**Results for crystals that contain tin, maximum zone-centre phonon frequency without LO shift and elastic constant C12**

Calculated maximum zone-centre phonon frequency without LO shift and elastic constant C12 are given for 10 crystals that contain tin. The calculations were done with MACE-MPA-0 in MACE.

```
crystal      structure  max. phonon at Γ, no LO shift (cm⁻¹)  C12 (GPa)
Ni2Cu3AgSn2        R3m                                192.74        102
KGdSn2O6        P4/mmm                                725.60         73
MoSiSn          P3_212                                248.19        139
Ba3Nb2SnO9       P-3m1                                724.16         65
AuPdSn2          P-31m                                182.73         79
ZnCdSn2Sb4         I-4                                171.81         36
Ba3Hf2SnO9      P4/mmm                                705.56         83
GeSnTeSe           R3m                                167.61         20
CdSnPb2Se4         R3m                                164.87         38
InAu9SnSb         P4mm                                114.16         97
```

The elastic constant C12 ranges from 20 GPa for GeSnTeSe to 139 GPa for MoSiSn. The maximum zone-centre phonon frequency without LO shift and the elastic constant C12 are not related in any clear way here.

Calculations of this kind do not show whether all of these crystals can be made. Some of them exist only on paper.